Computed density of states near the Fermi level, change in volume per atom and substitution energy across point defects in crystals that contain silicon

Here we look at 10 point defects in crystals that contain silicon. Their density of states near the Fermi level, change in volume per atom and substitution energy were calculated in the unnamed code with LDA, and the table below shows the results.

| crystal | crystal structure | defect | DOS within 0.4 eV of the Fermi level (states/eV per atom) | change in volume (%) | substitution energy (eV) |
|---|---|---|---|---|---|
| TiCoNiSi6 | I4mm | Ag-doped, cell of 36 atoms | 0.3 | 2.1 | 2.981 |
| CoSi2 | fluorite | Sn-doped, cell of 24 atoms | 0.3 | 3.3 | 1.767 |
| NiPdSi | P-62m | Sn-doped, cell of 27 atoms | 0.2 | 2.7 | 1.200 |
| Ta2Si | Ibam | As-doped, −1% biaxial strain in the (100) plane, cell of 24 atoms | 0.6 | 0.2 | 0.871 |
| WSiGe | Cmmm | Ga-doped, cell of 36 atoms | 0.2 | 0.4 | 0.326 |
| La2Mn3AuSi4 | P-4m2 | Zn-doped, cell of 30 atoms | 0.8 | 0.2 | 0.026 |
| CoPdIr2Si8 | Cmmm | Pt-doped, cell of 24 atoms | 0.2 | 0.4 | 0.009 |
| CoNi3Si8 | P4/mmm | Mn-doped, cell of 48 atoms | 0.2 | −0.2 | −0.171 |
| Si4Ge3C | Cm | B-doped, cell of 32 atoms | 0.1 | 0.7 | −0.850 |
| NbSiC2 | P6_3mc | N-doped, cell of 32 atoms | 0.4 | −0.5 | −2.473 |

The substitution energy ranges from −2.473 eV for N-doped NbSiC2 up to 2.981 eV for Ag-doped TiCoNiSi6. If you plot the change in volume per atom against the substitution energy, most points follow a rising trend, so a higher substitution energy usually means a larger change in volume per atom. Contrary to this tendency, As-doped Ta2Si has a higher substitution energy than B-doped Si4Ge3C (0.871 eV against −0.850 eV), while its change in volume per atom is smaller (0.2 % against 0.7 %). We treat every defect as neutral and compute its energy for atoms exchanged with the pure elements.